Calculated Young's modulus, mean nearest-neighbour distance, Debye temperature and longitudinal speed of sound for crystals of space group P4/mmm

Here are the Young's modulus, mean nearest-neighbour distance, Debye temperature and longitudinal speed of sound for 9 crystals of space group P4/mmm. All values were calculated with PBEsol, using VASP.

\begin{tabular}{lrrrr}
\hline
crystal & Young's modulus (GPa) & mean nearest-neighbour distance (Å) & elastic Debye temperature (K) & longitudinal speed of sound (km/s) \\
\hline
K2PtI4 & 13.5 & 2.8956 & 104 & 1.942 \\
HgPt & 112.6 & 2.8688 & 190 & 3.495 \\
NiAg2Rh & 155.9 & 2.6687 & 317 & 4.756 \\
Li5HfAs2N & 121.8 & 2.2328 & 438 & 5.357 \\
CoIr & 473.5 & 2.5630 & 477 & 5.775 \\
CoRuSi2 & 243.6 & 2.4339 & 503 & 6.923 \\
AlRu2Si & 348.1 & 2.5389 & 572 & 7.193 \\
Al2GaInN4 & 363.2 & 2.0390 & 751 & 8.213 \\
TiVN2 & 465.2 & 2.0697 & 892 & 9.774 \\
\hline
\end{tabular}

Of all the crystals here, CoIr has the highest Young's modulus (473.5 GPa), while K2PtI4 has the lowest (13.5 GPa). Crystals with a higher Young's modulus mostly have a higher Debye temperature as well. Compare CoIr and AlRu2Si: the Young's modulus is higher for CoIr (473.5 GPa, against 348.1 GPa), but the Debye temperature is lower (477 K, against 572 K). Although CoIr and TiVN2 are close in Young's modulus (473.5 GPa against 465.2 GPa), their Debye temperatures are well apart, at 477 K and 892 K.